The table lists the density of states near the Fermi level and work function of 11 films that contain nickel, calculated with PBEsol in SIESTA 5.4.2. Before these calculations, the structures were relaxed with a different method, PBE.

<table>
<tr><th>crystal</th><th>crystal structure</th><th>film</th><th>DOS within 0.2 eV of the Fermi level (states/eV per atom)</th><th>work function (eV)</th></tr>
<tr><td>Ni3Pt(100)</td><td>C2/m</td><td>4.2 Å</td><td>1.9</td><td>5.292</td></tr>
<tr><td>Al6CoNi3Ru2(010)</td><td>Cmmm</td><td>18.7 Å</td><td>0.4</td><td>4.791</td></tr>
<tr><td>NiSi(100)</td><td>Pnma</td><td>5.1 Å</td><td>0.7</td><td>4.771</td></tr>
<tr><td>Al2CoNi(110)</td><td>P4/mmm</td><td>6.1 Å</td><td>0.6</td><td>4.713</td></tr>
<tr><td>Ni3Pd2(001)</td><td>Immm</td><td>20.3 Å</td><td>1.8</td><td>4.576</td></tr>
<tr><td>Al2NiCu(110)</td><td>P4/mmm</td><td>8.2 Å</td><td>0.4</td><td>4.544</td></tr>
<tr><td>Fe3Ni2(100)</td><td>C2/m</td><td>5.8 Å</td><td>1.1</td><td>4.431</td></tr>
<tr><td>Ni3CuSn2(001)</td><td>Immm</td><td>12.8 Å</td><td>0.8</td><td>4.377</td></tr>
<tr><td>Al4Ni3(001)</td><td>C2/m</td><td>13.7 Å</td><td>0.5</td><td>4.243</td></tr>
<tr><td>Ta2Al3Ni3(100)</td><td>–</td><td>8 Å, Ni at the surface</td><td>0.9</td><td>4.106</td></tr>
<tr><td>MnFeNi2(100)</td><td>I-4m2</td><td>3.6 Å</td><td>1.1</td><td>3.726</td></tr>
</table>

For these crystals, knowing the work function says little about the density of states near the Fermi level. The work function is almost equal for Ni3Pd2(001) and Al2NiCu(110), at 4.576 eV and 4.544 eV, while the density of states near the Fermi level differs clearly, at 1.8 states/eV per atom and 0.4 states/eV per atom. The work function of Ni3Pt(100), 5.292 eV, is the largest value in the table, and that of MnFeNi2(100), 3.726 eV, is the smallest.